The substitution energy and maximum gap near the Fermi level of 8 point defects in crystals that contain tellurium were computed with CP2K 2026.2, using rev-vdW-DF2, and are shown in the following table.

| crystal | crystal structure | defect | substitution energy (eV) | max. gap near the Fermi level (eV) |
|---|---|---|---|---|
| SnBiSbTe4 | R3m | Ge-doped, cell of 28 atoms | 0.34 | 0.25 |
| WMoTe3Se | P3m1 | V-doped, cell of 24 atoms | -0.68 | 0.33 |
| W2TeS3 | P3m1 | Cl-doped, cell of 24 atoms | 1.57 | 0.30 |
| Pb3TeSeS | P3m1 | Bi-doped, cell of 24 atoms | 1.74 | 0.20 |
| Ge3SnTe3Se | Pm | In-doped, cell of 32 atoms | 0.11 | 0.30 |
| GeBi2Sb2Te7 | P3m1 | Zn-doped, cell of 36 atoms | 0.36 | 0.46 |
| Ge2As2Te5 | P-3m1 | Br-doped, cell of 36 atoms | -0.60 | 0.29 |
| PbTe | rock salt | Au-doped, cell of 32 atoms | 1.91 | 0.34 |

- We see no clear connection between the maximum gap near the Fermi level and the substitution energy of these crystals.
- Averaged over the 3 crystals that contain germanium, the substitution energy is -0.04 eV. The remaining crystals give a mean of 0.98 eV.
- The substitution energy ranges from -0.68 eV for V-doped WMoTe3Se to 1.91 eV for Au-doped PbTe.

Defect energies are given for neutral defects, where atoms are taken from or given to the pure elements.